For 14 crystals that contain zirconium, we calculated the formation energy, density and volume per atom with PBEsol, running VASP. Here is what came out. The mean atomic mass is not a calculated result. It follows directly from the formula.

```
crystal                 formation energy (eV/atom)  mean atomic mass (u)  density (g/cm³)  volume per atom (Å³)
ZrTi7N4 (Cm)                               −1.4478                    40             5.33                 12.52
Zr3Hf4Al (P-6m2)                           −0.0855                   127             9.98                 21.09
ZrZn3 (Cu3Au type)                         −0.2651                    72             7.42                 16.09
Zr10Pb7 (P-31m)                            −0.3448                   139            10.06                 22.93
CaZr2PbO6 (Amm2)                           −2.9545                    53             6.35                 13.76
ZrHf (CsCl type)                            0.1154                   135            10.42                 21.50
Zr2Al3C4 (P6_3/mmc)                        −0.5277                    35             4.85                 11.86
Ba4ZrTiSn2O12 (I4/mmm)                     −2.8151                    56             6.69                 13.87
ZrTi2SnO8 (I-4)                            −2.8437                    36             5.63                 10.65
Zr2Al3Ga3 (I-4m2)                          −0.5330                    59             5.85                 16.75
Mg2ZrTiO6 (I4mm)                           −2.8476                    28             3.55                 13.28
ZrNbSn2O6 (Pmm2)                           −2.2623                    52             6.20                 13.87
ZrHfSi2 (Pmmn)                             −0.5886                    81             7.77                 17.41
Zr2CuAgSi4 (P-4m2)                         −0.5196                    58             6.11                 15.83
```

As a rough rule here, the higher the formation energy, the higher the mean atomic mass. Compare Zr2Al3C4 with Ba4ZrTiSn2O12. The formation energy is higher for Zr2Al3C4 (−0.5277 eV/atom against −2.8151 eV/atom), but the mean atomic mass of Zr2Al3C4 is lower (35 u against 56 u). Averaged over the 5 crystals that contain oxygen, the formation energy is −2.7446 eV/atom. The other crystals average −0.4663 eV/atom.